## Crystals that contain silicon: band gap and effective electron mass

The table below lists the band gap and effective electron mass of 11 crystals that contain silicon, calculated with LDA in Quantum ESPRESSO. The mean atomic mass is not a result of the calculations but follows directly from the formula. With LDA, calculated band gaps tend to fall below the measured values.

```
crystal	mean atomic mass (u)	band gap (eV)	electron mass (mₑ)
HfSiC2 (P6_3mc)	57.6	0.970	0.295
SiGePb2O8 (Pm)	53.6	0.345	0.309
SiSn3O8 (Immm)	42.7	1.673	0.237
Si2Ge3SnN8 (Pm)	36.1	2.432	0.337
SiGe5N8 (Pm)	35.9	2.614	0.307
HfSi4GeN8 (Pm)	34.0	2.870	0.853
GeSiC2 (P-4m2)	31.2	1.441	0.305
SiS2 (CdI2 type)	30.7	1.197	0.352
Ca2SiGeO6 (Fm-3m)	27.7	2.473	0.333
Si5C7 (P1)	18.7	0.827	0.515
Si2CO6 (C2)	18.2	6.288	0.544
```

On the whole, the effective electron mass runs against the mean atomic mass, with a higher mean atomic mass usually accompanied by a smaller effective electron mass. For Si2Ge3SnN8 and GeSiC2, the tendency is reversed. Although Si2Ge3SnN8 has the higher mean atomic mass (36.1 u against 31.2 u), its effective electron mass of 0.337 mₑ is larger than that of GeSiC2, 0.305 mₑ. For effective electron mass, the extremes are HfSi4GeN8 with 0.853 mₑ and SiSn3O8 with 0.237 mₑ.